A worked example: maximum zone-centre phonon frequency without LO shift, longitudinal speed of sound and Poisson's ratio in crystals of space group C2/m

Here we look at 20 crystals of space group C2/m. For each one, the maximum zone-centre phonon frequency without LO shift, longitudinal speed of sound and Poisson's ratio were computed with MACE-MPA-0, using MACE, and the results are collected in the table.

| crystal | max. phonon at Γ, no LO shift (cm⁻¹) | longitudinal speed of sound (km/s) | Poisson's ratio |
|---|---|---|---|
| Ti6CN5 | 640 | 9.86 | 0.213 |
| Y3Sc2AlN6 | 596 | 8.12 | 0.242 |
| Li2YScS4 | 319 | 5.40 | 0.243 |
| Ta6C5 | 685 | 6.05 | 0.259 |
| YAl3O6 | 843 | 7.95 | 0.267 |
| Mg4HfSnO8 | 644 | 6.65 | 0.287 |
| Co3Bi2P2 | 339 | 3.26 | 0.288 |
| Ba2RuSnO6 | 565 | 5.35 | 0.294 |
| ThHf2O6 | 669 | 5.03 | 0.304 |
| CdPb4Te5 | 106 | 2.83 | 0.309 |
| Al6CuRu2 | 403 | 6.23 | 0.315 |
| Zr3Nb2O10 | 588 | 7.66 | 0.347 |
| Cd2Sn3O8 | 609 | 4.88 | 0.349 |
| CdCu2SnO4 | 586 | 4.74 | 0.354 |
| La2YCu3O6 | 634 | 5.37 | 0.355 |
| Y2ScAg3O6 | 554 | 5.06 | 0.357 |
| Co2Cu2Ag | 211 | 4.35 | 0.381 |
| Pd2W3Si4 | 319 | 5.17 | 0.396 |
| TlCu7O4 | 644 | 3.54 | 0.448 |
| InAg7O4 | 497 | 2.53 | 0.481 |

Of all the crystals listed, InAg7O4 has the highest Poisson's ratio and Ti6CN5 the lowest Poisson's ratio, with 0.481 and 0.213. A crystal with a higher longitudinal speed of sound will, more often than not, have a lower Poisson's ratio.

The trend breaks for La2YCu3O6 and Co3Bi2P2: La2YCu3O6 has a higher longitudinal speed of sound (5.37 km/s, against 3.26 km/s for Co3Bi2P2), but the Poisson's ratio of La2YCu3O6 is higher, at 0.355 against 0.288. The 3 crystals that contain silver have a mean Poisson's ratio of 0.406. For the others the mean is 0.310. For Li2YScS4, the longitudinal speed of sound is 5.40 km/s and the Poisson's ratio is 0.243. For La2YCu3O6, the longitudinal speed of sound is 5.37 km/s, close to that of Li2YScS4, but the Poisson's ratio is 0.355.